This table gives the electron affinity, surface energy and minimum direct gap for 8 films with (0001) faces. The values come from calculations with PBEsol, done in the unnamed code.

| crystal | crystal structure | film | electron affinity (eV) | surface energy (J/m²) | minimum direct gap (eV) |
|---|---|---|---|---|---|
| Si3As3N(0001) | P6_3/m | 3.8 Å | 3.69 | 0.1 | 2.17 |
| Te(0001) | P3_221 | 6.0 Å | 4.91 | 0.2 | 0.97 |
| LiNbO3(0001) | R-3 | 4.7 Å | 2.55 | 0.3 | 4.09 |
| GeO2(0001) | P3_221 | 19.0 Å | 4.99 | 0.6 | 3.51 |
| MgNiO3(0001) | R-3 | 9.0 Å | 6.23 | 0.8 | 1.27 |
| BaMo3Te3(0001) | P6_3/m | 4.6 Å | 3.89 | 0.8 | 0.79 |
| MgTiO3(0001) | R-3 | 9.2 Å | 2.30 | 1.1 | 3.72 |
| SiO2(0001) | P3_221 | 9.1 Å | 4.67 | 2.4 | 3.77 |

Knowing the surface energy of a crystal here says little about its minimum direct gap. Of all crystals in the table, SiO2(0001) has the highest surface energy, at 2.4 J/m². The lowest surface energy belongs to Si3As3N(0001), at 0.1 J/m².